For 17 crystals of two elements we calculated the volume per atom, formation energy and density with PBEsol in Quantum ESPRESSO. The values are set out in the following table. Mean atomic mass is included for reference. It is set by the formula and is not a calculated quantity.

| crystal | structure | volume per atom (Å³) | formation energy (eV/atom) | density (g/cm³) | mean atomic mass (u) |
|---|---|---|---|---|---|
| Li3N | P6/mmm | 10.8 | -0.4252 | 1.33 | 8.7 |
| MgO | wurtzite | 11.9 | -2.6724 | 2.82 | 20.2 |
| CrN | rock salt | 8.3 | -0.4993 | 6.58 | 33.0 |
| Al2Cu | CdI2 type | 14.3 | -0.1021 | 4.55 | 39.2 |
| NbO2 | Pbca | 10.6 | -2.6036 | 6.52 | 41.6 |
| RuO2 | I4_1/amd | 11.8 | -0.9154 | 6.22 | 44.4 |
| CuSi | CsCl type | 13.0 | 0.2575 | 5.84 | 45.8 |
| YN | P6_3/mmc | 16.8 | -1.7593 | 5.10 | 51.5 |
| PdP2 | C2/c | 16.4 | -0.4881 | 5.68 | 56.1 |
| FeCo | Pmm2 | 10.9 | 0.0052 | 8.72 | 57.4 |
| Sr2Ge | P6_3/mmc | 31.0 | -0.4960 | 4.43 | 82.6 |
| NiMo2 | P-3m1 | 13.9 | 0.2579 | 10.01 | 83.5 |
| ZnTe | P6_3mc | 27.9 | -0.3878 | 5.74 | 96.5 |
| NbAg | NiAs type | 19.7 | 1.1225 | 8.48 | 100.4 |
| TaMo | R-3m | 16.3 | -0.1172 | 14.11 | 138.4 |
| KW3 | Fm-3m | 17.2 | 1.7451 | 14.24 | 147.7 |
| LiPt7 | Fm-3m | 14.5 | -0.2478 | 19.62 | 171.6 |

There is a general tendency for the volume per atom to be larger where the mean atomic mass is higher. LiPt7 and Sr2Ge are an exception: the mean atomic mass of LiPt7 is higher (171.6 u against 82.6 u), but its volume per atom of 14.5 Å³ is smaller than that of Sr2Ge (31.0 Å³).

The largest volume per atom belongs to Sr2Ge (31.0 Å³) and the smallest to CrN (8.3 Å³). The mean atomic mass hardly differs between Sr2Ge and NiMo2 (82.6 u, 83.5 u), whereas the volume per atom does (31.0 Å³, 13.9 Å³).